### Boron-doped crystals that contain carbon: computed substitution energy and change in volume per atom

For 13 boron-doped crystals that contain carbon we compute the substitution energy and change in volume per atom with PET-OMAD-S in UPET. The table gives the values.

```
crystal     crystal structure                                                               defect  substitution energy (eV)  change in volume (%)
Si4Ge2SnC3                R3m                                            B-doped, cell of 30 atoms                     -0.63                  -3.1
Si3SnC4                  P3m1  B-doped, −1.5% biaxial strain in the (0001) plane, cell of 32 atoms                      1.70                   0.6
ZrTi2C3                 P-3m1                                            B-doped, cell of 24 atoms                      1.30                   1.0
CdSiTeC                  P3m1                                            B-doped, cell of 36 atoms                      0.41                  -1.3
NbSi3C4                  P3m1                                            B-doped, cell of 32 atoms                      1.15                   0.7
MgNi3C                  Pm-3m                                            B-doped, cell of 40 atoms                     -0.44                   0.5
MoSi5C6                    Cm                                            B-doped, cell of 36 atoms                      0.58                   0.7
Si5C                     P3m1                                            B-doped, cell of 24 atoms                     -0.93                   0.9
Zr2NbMoC4                C2/m                                            B-doped, cell of 32 atoms                      0.19                   0.6
Ta2C                CdI2 type                                            B-doped, cell of 27 atoms                      0.58                   0.7
Ti3NbAl2C2               P3m1                                            B-doped, cell of 32 atoms                      1.60                   1.0
NbWMoC3                  P3m1                                            B-doped, cell of 24 atoms                      0.61                   0.8
Si7C                     C2/m                                            B-doped, cell of 32 atoms                     -0.80                   1.0
```

We find no clear connection between the substitution energy and the change in volume per atom here. All defects carry no charge. Their energies assume that atoms are exchanged with the pure elements.